So what we're looking at is work function and density of states near the Fermi level for 14 films that contain carbon, all calculated with PBEsol in SIESTA.

```
crystal        crystal structure                     film  work function (eV)  DOS within 0.2 eV of the Fermi level (states/eV per atom)
Ta2C(11-20)            CdI2 type                    6.2 Å                3.28                                                       0.92
TiNbC(11-20)                P3m1                    6.1 Å                2.94                                                       0.83
TaNb3C2(100)                   –  11 Å, Ta at the surface                3.29                                                       0.80
V2AlC(10-10)            P6_3/mmc                   12.5 Å                3.41                                                       0.71
Nb2C(100)                      –  11 Å, Nb at the surface                2.90                                                       0.70
Nb2AlC(10-10)           P6_3/mmc                    8.0 Å                3.84                                                       0.63
Nb3WC2(100)                    –   11 Å, W at the surface                3.83                                                       0.60
VC(001)                rock salt                    4.1 Å                3.94                                                       0.48
ZrTaCN(110)               P4/mmm                    9.0 Å                2.73                                                       0.39
Ta5NbC6(100)                C2/m                   14.2 Å                3.99                                                       0.38
La2SiC3(001)                   –  13 Å, Si at the surface                4.97                                                       0.37
CsC8(10-10)               P6/mmm                    4.3 Å                4.18                                                       0.20
Ge7C(11-20)                 P3m1                    5.7 Å                4.57                                                       0.20
ZrTi2C3(001)                   –  13 Å, Zr at the surface                3.49                                                       0.20
```

For work function, the two ends are La2SiC3(001) at 4.97 eV and ZrTaCN(110) at 2.73 eV. There's a tendency here in the other direction. Where the density of states near the Fermi level is higher, the work function is usually smaller. Not every crystal fits, though. V2AlC(10-10) has a density of states near the Fermi level of 0.71 states/eV per atom against 0.39 states/eV per atom for ZrTaCN(110), but its work function, at 3.41 eV, is larger than the 2.73 eV of ZrTaCN(110). Likewise for VC(001) and ZrTi2C3(001): VC(001) comes with the higher density of states near the Fermi level (0.48 states/eV per atom versus 0.20 states/eV per atom), and still the work function of VC(001) is larger than that of ZrTi2C3(001), 3.94 eV as opposed to 3.49 eV.